## Films that contain selenium: surface energy, minimum direct gap and ionisation energy

Calculated surface energy, minimum direct gap and ionisation energy are given for 7 films that contain selenium. The calculations used PBE and were run in the unnamed code.

```
crystal,crystal structure,film,surface energy (J/m²),minimum direct gap (eV),ionisation energy (eV)
Sc2SeC(11-20),R3m,9.5 Å,0.6,0.8,3.78
CdPbSeS(11-20),R3m,4.2 Å,0.2,2.0,5.30
AlCuSe2(110),I-42d,8.0 Å,0.4,1.6,5.32
HgSe(110),zinc blende,6.6 Å,0.2,0.7,5.34
Zn4Te2SeS(010),Cm,8.3 Å,0.2,1.9,5.51
Mg4TeSe3(11-20),R3m,6.5 Å,0.4,2.4,5.66
Mg2Hg2SeS3(11-20),R3m,10.5 Å,0.3,1.4,5.89
```

No clear dependence of the ionisation energy on the minimum direct gap can be read from the table. Mg2Hg2SeS3(11-20) has the highest ionisation energy in this set (5.89 eV). The lowest value is that of Sc2SeC(11-20) (3.78 eV).